## Band gap and surface energy calculated for films that contain magnesium

For 11 films that contain magnesium we have calculated the band gap and surface energy with PBE, using VASP, and the results are collected in the following table.

```
crystal,crystal structure,film,band gap (eV),surface energy (J/m²)
Mg2SO(110),P4/mmm,19.4 Å,3.0,-0.217
MgZnTe2(11-20),P3m1,8.9 Å,2.2,0.225
MgZnSe2(110),P4/mmm,8.2 Å,0.0,0.263
MgCd3(0001),P6_3/mmc,12.6 Å,0.0,0.343
Mg2Pb(110),antifluorite,19.6 Å,0.0,0.484
LaMgHg2(110),Heusler,5.3 Å,0.0,0.720
LaMg(110),CsCl type,8.4 Å,0.0,0.782
MgTiTlAg(110),F-43m,12.0 Å,0.0,0.792
MgTaNbO6(100),P4_2nm,7.2 Å,2.8,0.901
MgSnN2(11-20),P3m1,3.5 Å,1.2,1.093
Mg2SnO4(100),Pbam,10.4 Å,1.7,1.510
```

The surface energy spans a range from -0.217 J/m² for Mg2SO(110) up to 1.510 J/m² for Mg2SnO4(100). One looks in vain here for a clear link between the surface energy and the band gap.